The 9 films with (11-20) faces that contain germanium considered here were each calculated with PBE, using SIESTA, and their band gap and ionisation energy are collected in the table. Structural relaxation was carried out beforehand with a different method, PBEsol.

```
crystal	crystal structure	film	band gap (eV)	ionisation energy (eV)
Si2GeSnC2(11-20)	P3m1	5.2 Å	0.0	4.398
Ge(11-20)	R-3	12.3 Å, H-capped	0.4	4.233
GeSn2C(11-20)	R3m	3.9 Å	0.5	4.436
Si2Ge3Sn(11-20)	P3m1	8.1 Å, H-capped	1.3	4.469
Si2GeSn(11-20)	P3m1	8.1 Å, H-capped	1.4	4.697
GeSn(11-20)	P3m1	4.3 Å, H-capped	1.7	4.892
SiGeSn(11-20)	P3m1	4.2 Å, H-capped	2.0	4.928
Si3Ge(11-20)	R3m	3.9 Å, H-capped	2.2	5.043
SiGe(11-20)	R-3m	3.9 Å, H-capped	2.2	4.978
```

Crystals with a higher ionisation energy tend to have a larger band gap as well, although the trend is not without exceptions. An exception is Si2GeSnC2(11-20). Its ionisation energy (4.398 eV) is higher than that of Ge(11-20) (4.233 eV), yet its band gap, 0.0 eV, is smaller than the 0.4 eV of Ge(11-20). With an ionisation energy of 5.043 eV, Si3Ge(11-20) stands at the top of the set. Ge(11-20) stands at the bottom, with 4.233 eV.